Table of mean nearest-neighbour distance, elastic constant C33 and Young's modulus for crystals that contain oxygen

For 9 crystals that contain oxygen, we calculated the mean nearest-neighbour distance, elastic constant C33 and Young's modulus with PBEsol, using VASP, and collect the results in the following table.

```
crystal	structure	mean nearest-neighbour distance (Å)	C33 (GPa)	Young's modulus (GPa)
CsNO3	R3m	1.63	9.68	12.8
Al2GaInO6	P-3m1	1.92	345.48	246.1
CaAl2SnO6	R-3	1.95	170.54	171.7
GeSn3O8	R-3	1.98	411.95	285.6
Tl2MoO6	P-31m	2.00	211.86	150.7
ZrHfN2O	I4mm	2.02	278.28	113.7
HfSnO3	R3m	2.06	162.52	150.9
RbIO3	R3m	2.08	41.91	44.9
In2O3	R-3c	2.13	209.68	168.4
```

In this table, the mean nearest-neighbour distance and the Young's modulus show no clear relation to each other. At the two ends of the range in mean nearest-neighbour distance are In2O3, with 2.13 Å, and CsNO3, with 1.63 Å.